Table of elastic constant C11 and density: crystals that contain zinc

For 11 crystals that contain zinc I calculated the elastic constant C11 and density with SevenNet-0, using SevenNet. The results are in the table. Whether every crystal here can actually be made is not something these calculations show. Some are only known on paper.

```
crystal             C11 (GPa)  density (g/cm³)
Zn3CdSe4 (P-43m)         68.3            5.158
Zn2InAgS4 (I-42m)        74.9            4.420
ZnCrInFe (P4mm)          84.5            8.046
Zn3CdS4 (P-43m)          88.2            4.189
Zn4Te3Se (Pm-3m)         88.8            6.585
Zr6ZnPd (Pm-3)          124.7            7.182
ZrZn3 (Cu3Au type)      138.6            7.085
Zn3HgO4 (P3m1)          144.2            6.984
ZnCdSn2O4 (P4/mmm)      173.5            6.938
Zn5CuO6 (P3m1)          179.2            5.474
ZnIn2O4 (spinel)        184.3            6.426
```

Of all entries, ZnCrInFe comes out with the highest density (8.046 g/cm³). The lowest density is that of Zn3CdS4, at 4.189 g/cm³. I see no clear relation between elastic constant C11 and density in this table. Similar elastic constant C11 does not mean similar density here: Zn3CdS4 (88.2 GPa, 4.189 g/cm³) and Zn4Te3Se (88.8 GPa, 6.585 g/cm³).